For 11 crystals that contain platinum we computed the c-axis phonon-limited resistivity at 300 K and formation energy at the r2SCAN level in the unnamed plane-wave code. The results are given in the following table.

| crystal | c-axis phonon-limited resistivity at 300 K (μΩ cm) | formation energy (eV/atom) |
|---|---|---|
| Ni2Pt2SiGe (P4mm) | 12.6 | -0.513 |
| Pt2SiGe (P4mm) | 10.1 | -0.472 |
| PtRh3 (I4/mmm) | 6.8 | -0.023 |
| PtRu5 (P-6m2) | 16.1 | 0.008 |
| Au5Pt3 (R-3m) | 3.8 | 0.027 |
| Ti2Al2Cu2PtRh (P-4m2) | 69.1 | -0.727 |
| Pt3Ru3W2 (P-6m2) | 22.4 | -0.175 |
| Ti2Al2NiCu2Pt (P-4m2) | 60.2 | -0.636 |
| Cu5Pt3 (R-3m) | 8.1 | -0.147 |
| Pt3Mo (I4/mmm) | 23.5 | -0.285 |
| TaPt6Mo (P-6m2) | 67.6 | -0.500 |

As a rule of thumb for this table, the higher the formation energy, the lower the c-axis phonon-limited resistivity at 300 K, although the trend is not strict. The trend does not hold for Pt3Mo and Ni2Pt2SiGe. The formation energy is -0.285 eV/atom for Pt3Mo and -0.513 eV/atom for Ni2Pt2SiGe, while the c-axis phonon-limited resistivity at 300 K is 23.5 μΩ cm for Pt3Mo, which is higher than the 12.6 μΩ cm of Ni2Pt2SiGe. Looking at the formation energy, Au5Pt3 comes out on top with 0.027 eV/atom, and Ti2Al2Cu2PtRh comes last with -0.727 eV/atom. If we take only the 3 crystals that contain copper, the mean formation energy is -0.503 eV/atom. For the rest it is -0.242 eV/atom.